The values in the table are computed ones: the degree of spin polarisation near the Fermi level and maximum atomic spin moment of 11 crystals of space group Pmm2, from optB88-vdW runs in SIESTA 5.4.2. The crystal structures were relaxed beforehand with PBEsol, a different method from the one used for these values. We list the mean atomic mass as well, but it is fixed by the formula and not computed in these runs.

\begin{tabular}{lrrr}
\hline
crystal & mean atomic mass (u) & degree of spin polarisation (\%) & max. spin moment of an atom (μB) \\
\hline
TiCo2Ag & 68 & 18.31 & 0.83 \\
Co2NiAg & 71 & 71.77 & 1.64 \\
MnFe2Ni4Pt & 75 & 32.56 & 3.05 \\
Fe2CoNi4Pt & 75 & 52.49 & 2.89 \\
Fe2Ni4PdPt & 81 & 61.22 & 3.01 \\
MnNiPd2 & 82 & 0.12 & 3.49 \\
CoNiPd2 & 83 & 73.95 & 1.87 \\
Fe2Ni4PtIr & 92 & 21.19 & 2.92 \\
NiPd2Rh & 94 & 14.81 & 0.73 \\
Co2AgIr & 104 & 39.27 & 1.75 \\
NiPd2Pt & 117 & 46.25 & 0.85 \\
\hline
\end{tabular}

In this table the mean atomic mass and the degree of spin polarisation near the Fermi level show no clear relation to each other. The degree of spin polarisation near the Fermi level spans the range from 0.12 % for MnNiPd2 to 73.95 % for CoNiPd2.